The net spin moment per atom and degree of spin polarisation near the Fermi level of 10 crystals of space group R3 are listed below. They were computed with VASP, using r2SCAN. These calculations start from structures relaxed with PBEsol.

| crystal | net moment per atom (μB) | degree of spin polarisation (%) |
|---|---|---|
| AlCo4Ge3 | 0.380 | 2.22 |
| ScTi2BiO6 | 0.198 | 93.13 |
| InCo4Ge3 | 0.380 | 51.24 |
| GaCo4Ge3 | 0.383 | 18.72 |
| ScTi2FeO6 | 0.300 | 99.94 |
| Ti3InO6 | 0.300 | 99.62 |
| Co3MoGe4 | 0.357 | 36.64 |
| LaInNi2O6 | 0.200 | 100.00 |
| MnRu3Ge4 | 0.497 | 23.64 |
| TiAl3O6 | 0.100 | 100.00 |

As a tendency, the degree of spin polarisation near the Fermi level is lower in crystals whose net spin moment per atom is larger. This does not hold for every pair. ScTi2FeO6 does not fit the pattern when set beside ScTi2BiO6. Its net spin moment per atom is larger (0.300 μB against 0.198 μB). Its degree of spin polarisation near the Fermi level is higher (99.94 % against 93.13 %).

A calculated crystal is not necessarily one that can be made. These calculations do not decide this. Some of the crystals here are known only on paper.